## Mean nearest-neighbour distance and density across crystals of two elements

This page collects the calculated mean nearest-neighbour distance and density of 18 crystals of two elements, obtained with SOGGA11 in VASP 6.6.1. Mean atomic mass is fixed by the formula and is not a result of the calculations.

| crystal | structure | mean nearest-neighbour distance (Å) | density (g/cm³) | mean atomic mass (u) |
|---|---|---|---|---|
| FePb | P6/mmm | 2.78 | 10.630 | 131.52 |
| GeS2 | rutile | 2.34 | 3.677 | 45.58 |
| GaN | wurtzite | 1.95 | 6.102 | 41.87 |
| Co3Pt2 | P-3m1 | 2.56 | 14.184 | 113.39 |
| GeO2 | rutile | 1.88 | 6.078 | 34.88 |
| InFe | P6/mmm | 2.72 | 7.350 | 85.33 |
| TaAs | rock salt | 2.65 | 11.386 | 127.94 |
| GeSn | zinc blende | 2.65 | 5.534 | 95.67 |
| VMo7 | P4/mmm | 2.71 | 9.784 | 90.32 |
| TeO3 | Pnma | 1.91 | 5.781 | 43.90 |
| Hf3N4 | C2/m | 2.16 | 10.646 | 84.50 |
| Si2Ge | I4_1/amd | 2.37 | 3.437 | 42.93 |
| Si2Sn | I4_1/amd | 2.45 | 3.958 | 58.29 |
| NbAs | I4_1md | 2.63 | 7.847 | 83.91 |
| TaMo7 | P4/mmm | 2.73 | 11.161 | 106.57 |
| Hf3As4 | C2/m | 2.68 | 8.623 | 119.31 |
| CoSi2 | fluorite | 2.34 | 4.867 | 38.37 |
| Pd2B | I4/mcm | 2.34 | 10.211 | 74.55 |

FePb has the largest mean nearest-neighbour distance in the table, 2.78 Å, and GeO2 the smallest mean nearest-neighbour distance, 1.88 Å. On the whole, the mean nearest-neighbour distance is larger where the mean atomic mass is higher. Co3Pt2 and InFe are an exception. With 113.39 u against 85.33 u, Co3Pt2 has the higher mean atomic mass, yet its mean nearest-neighbour distance of 2.56 Å is smaller than the 2.72 Å of InFe.